The table below lists the calculated densities of states near the Fermi level of 9 crystals that contain silicon, obtained with r2SCAN in VASP. The crystal structures had been relaxed beforehand with PBEsol. The mean atomic mass is not a calculated result but follows directly from the chemical formula.

\begin{tabular}{lrrr}
\hline
crystal & structure & DOS within 0.2 eV of the Fermi level (states/eV per atom) & mean atomic mass (u) \\
\hline
V2SiC & R-3m & 0.9 & 35 \\
V2SiSnH2 & Pmm2 & 0.4 & 42 \\
RuSi2 & I4/mmm & 0.5 & 52 \\
Fe2Co5Ni2Si & P4/mmm & 1.7 & 55 \\
YFeSi & P4/nmm & 0.8 & 58 \\
BaSi2 & P-3m1 & 0.3 & 64 \\
TiPd2IrSi4 & Pm & 0.2 & 71 \\
Pd6SiGe2 & P-62m & 0.2 & 90 \\
CoPt3Si3Ge & Pm & 0.3 & 100 \\
\hline
\end{tabular}

Broadly, crystals with a higher mean atomic mass tend to have a lower density of states near the Fermi level. Still, there are departures from the trend, such as Fe2Co5Ni2Si and V2SiSnH2. Here Fe2Co5Ni2Si has the higher mean atomic mass, at 55 u against 42 u, while its density of states near the Fermi level is higher, at 1.7 states/eV per atom against 0.4 states/eV per atom. As with any such study, the calculations do not show which of these crystals can be made, and some of them have only ever existed on paper.